# Formation energy, minimum optical phonon frequency, density and lattice parameter a of crystals with the cubic Laves structure

We tabulate the formation energy, minimum optical phonon frequency, density and lattice parameter a for 12 crystals with the cubic Laves structure. Every entry was calculated. The method is r2SCAN, and the program is the unnamed code.

| crystal | formation energy (eV/atom) | min. optical phonon at Γ (cm⁻¹) | density (g/cm³) | a (Å) |
|---|---|---|---|---|
| LuAl2 | -0.55 | 115.88 | 6.7 | 7.703 |
| LaAl2 | -0.55 | 107.79 | 4.8 | 8.133 |
| SrAl2 | -0.29 | 133.71 | 3.3 | 8.265 |
| BaAl2 | -0.24 | 97.84 | 4.1 | 8.509 |
| HfMo2 | -0.17 | 142.67 | 11.4 | 7.549 |
| MgZn2 | -0.15 | 85.25 | 5.3 | 7.276 |
| ZrMo2 | -0.14 | 171.59 | 8.6 | 7.592 |
| MgCu2 | -0.13 | 111.51 | 6.0 | 6.960 |
| ThCo2 | 0.00 | 104.27 | 12.6 | 7.173 |
| ZrV2 | 0.08 | 42.60 | 6.5 | 7.329 |
| TaNb2 | 0.11 | 129.14 | 11.0 | 7.629 |
| BeCu2 | 0.36 | -148.24 | 6.4 | 6.566 |

The largest lattice parameter a belongs to BaAl2, with 8.509 Å. The smallest belongs to BeCu2, with 6.566 Å. Crystals with a larger lattice parameter a mostly have a lower formation energy. This is a tendency, not a strict rule. An exception: TaNb2 has a lattice parameter a of 7.629 Å, above the 7.276 Å of MgZn2. Its formation energy, 0.11 eV/atom, is higher than the -0.15 eV/atom of MgZn2. A similar lattice parameter a does not mean a similar formation energy. LuAl2 and TaNb2 show this. Their lattice parameters a are 7.703 Å and 7.629 Å, their formation energies -0.55 eV/atom and 0.11 eV/atom. Consider the 4 crystals that contain aluminium. On average their lattice parameter a is 8.152 Å. The other crystals average 7.259 Å. Read each negative frequency in the table as an imaginary one. Imaginary frequencies indicate that this arrangement of atoms is not stable.